## Films that contain aluminium and their calculated band gap, electron affinity and ionisation energy

The table below lists 13 films that contain aluminium with their band gap, electron affinity and ionisation energy. All of these values come from LDA calculations run in SIESTA. We took the structures as relaxed with PBE and did not relax them again.

```
crystal,crystal structure,film,band gap (eV),electron affinity (eV),ionisation energy (eV)
AlAs(110),zinc blende,6.1 Å,0.29,5.15,5.4
AlGaO3(10-11),R-3,8.1 Å,2.50,5.00,7.5
AlInO3(100),C2/m,6.4 Å,2.35,4.72,7.1
InAlN2(11-20),P3m1,10.0 Å,1.04,4.46,5.5
Al2GaAsP2(11-20),P3m1,7.9 Å,1.21,4.34,5.5
Al2InN3(11-20),P3m1,8.1 Å,1.07,4.30,5.4
Al2GaInN4(010),Cm,8.1 Å,1.40,4.30,5.7
AlGaTlP3(010),Imm2,8.0 Å,1.08,4.20,5.3
Al2PN(11-20),P3m1,7.0 Å,1.46,3.94,5.4
Al2GaSb3(11-20),P3m1,4.4 Å,1.33,3.76,5.1
Sc2AlInN4(010),C2/m,6.4 Å,0.47,3.58,4.0
Sc2AlN3(10-10),P-3m1,8.1 Å,0.73,3.32,4.0
AlBN2(11-20),R3m,5.7 Å,2.67,2.94,5.6
```

The 7 crystals that contain nitrogen have a mean ionisation energy of 5.1 eV. For the rest, the mean is 6.0 eV. In general, a larger band gap comes with a higher ionisation energy in this table, with some exceptions. One pair that breaks the pattern is Al2GaSb3(11-20) and InAlN2(11-20). The band gap of Al2GaSb3(11-20) is 1.33 eV and that of InAlN2(11-20) is 1.04 eV, yet the ionisation energy of Al2GaSb3(11-20), 5.1 eV, is lower than the 5.5 eV of InAlN2(11-20).